All values of effective electron mass and band gap in the table refer to 11 crystals of space group P2_1/c and were computed with VASP at the r2SCAN level.

| crystal | electron mass (mₑ) | band gap (eV) |
|---|---|---|
| BaZrAl2O6 | 1.0 | 4.62 |
| HgP4 | 0.3 | 0.84 |
| ZnSnN2 | 0.1 | 0.48 |
| MgSiO3 | 0.4 | 5.63 |
| InAgBr4 | 0.6 | 1.03 |
| RbBS3 | 1.6 | 2.72 |
| IrP2 | 0.8 | 0.72 |
| Sb2O5 | 0.2 | 0.96 |
| CsSb | 0.5 | 0.79 |
| CuBO2 | 1.2 | 1.82 |
| MnHO2 | 1.6 | 0.19 |

The band gap is largest for MgSiO3 (5.63 eV) and smallest for MnHO2 (0.19 eV). Within this table, the band gap and the effective electron mass show no clear relation to each other. Averaged over the 5 crystals that contain oxygen, the band gap is 2.64 eV, compared with 1.10 eV for the others.